The table below lists the longitudinal speed of sound and Poisson's ratio of 13 crystals of four elements, all of which were calculated with SevenNet-0+D3(BJ) in SevenNet 0.13.0. It should be kept in mind that calculations of this kind do not show whether all of these crystals can actually be made, and some of them exist only on paper.

```
crystal,structure,longitudinal speed of sound (km/s),Poisson's ratio
RbK3Na4Te4,P-43m,2.607,0.40
Cs2GePbCl6,Fm-3m,3.210,0.34
K3NaTe2O8,P-3m1,3.703,0.32
Ga2InBiO6,P-3m1,5.609,0.35
Mg2Zn2CdO5,R3m,5.808,0.38
AlGaIn2O6,R-3,6.210,0.28
KLaSn2O6,Amm2,6.234,0.27
Hf2TiSnO8,Immm,6.494,0.31
AlGaBP3,Pm,6.644,0.34
Mg8ZnCdO10,C2/m,7.620,0.26
Sc2ZnSiO6,P2_1/c,7.660,0.33
MgZnSi2O6,R3,8.153,0.27
Si6GeSnO16,C2/m,9.897,0.25
```

The Poisson's ratio ranges from 0.25 for Si6GeSnO16, which has the lowest Poisson's ratio, up to 0.40 for RbK3Na4Te4, which has the highest Poisson's ratio. Crystals with a higher Poisson's ratio tend to have a lower longitudinal speed of sound, although this is a general tendency and not a strict rule. Sc2ZnSiO6 does not follow this trend, however: its Poisson's ratio is higher than that of KLaSn2O6 (0.33 against 0.27), yet its longitudinal speed of sound, 7.660 km/s, is higher than the 6.234 km/s of KLaSn2O6. The crystals AlGaBP3 and AlGaIn2O6 break the pattern as well, since AlGaBP3 combines the higher Poisson's ratio of the two (0.34 vs. 0.28) with a higher longitudinal speed of sound (6.644 km/s vs. 6.210 km/s). If the table is split into the 10 crystals that contain oxygen and the others, the mean Poisson's ratio is 0.30 for the first group and 0.36 for the second.